A table of band gap, ionisation energy and electron affinity for films with (11-20) faces

Each row of the table below is one of 8 films with (11-20) faces. The columns give the band gap, ionisation energy and electron affinity, which we calculated with PW91 in VASP. The structures used here came from an earlier relaxation with PBEsol.

| crystal | crystal structure | film | band gap (eV) | ionisation energy (eV) | electron affinity (eV) |
|---|---|---|---|---|---|
| GaAlP2(11-20) | R3m | 5.8 Å | 0.474 | 5.60 | 5.128 |
| CdHgTeS(11-20) | P3m1 | 4.4 Å | 1.972 | 5.55 | 3.578 |
| SiGe3(11-20) | P3m1 | 5.9 Å, H-capped | 1.986 | 5.07 | 3.088 |
| Si3Ge(11-20) | R3m | 9.7 Å, H-capped | 1.043 | 4.68 | 3.638 |
| Pb3TeSeS(11-20) | P3m1 | 6.5 Å | 0.548 | 4.55 | 4.001 |
| Sn2TeS(11-20) | R-3m | 8.5 Å | 0.664 | 4.52 | 3.857 |
| VGaC2(11-20) | P6_3mc | 5.0 Å | 0.354 | 4.52 | 4.167 |
| CaIn2P2(11-20) | P6_3/mmc | 4.0 Å | 0.655 | 4.14 | 3.483 |

As a rule, a larger electron affinity went along with a smaller band gap in this table. The rule was a tendency, and it had exceptions. The trend breaks for Si3Ge(11-20) and CaIn2P2(11-20). Although the electron affinity of Si3Ge(11-20) is larger (3.638 eV, compared with 3.483 eV for CaIn2P2(11-20)), the band gap of Si3Ge(11-20) is larger (1.043 eV, compared with 0.655 eV). Looking down the band gap column, we found the largest value for SiGe3(11-20) (1.986 eV) and the smallest for VGaC2(11-20) (0.354 eV). Two crystals with nearly equal electron affinity were CdHgTeS(11-20) and Si3Ge(11-20) (3.578 eV and 3.638 eV). Even so, the band gap of CdHgTeS(11-20) was 1.972 eV and that of Si3Ge(11-20) was 1.043 eV.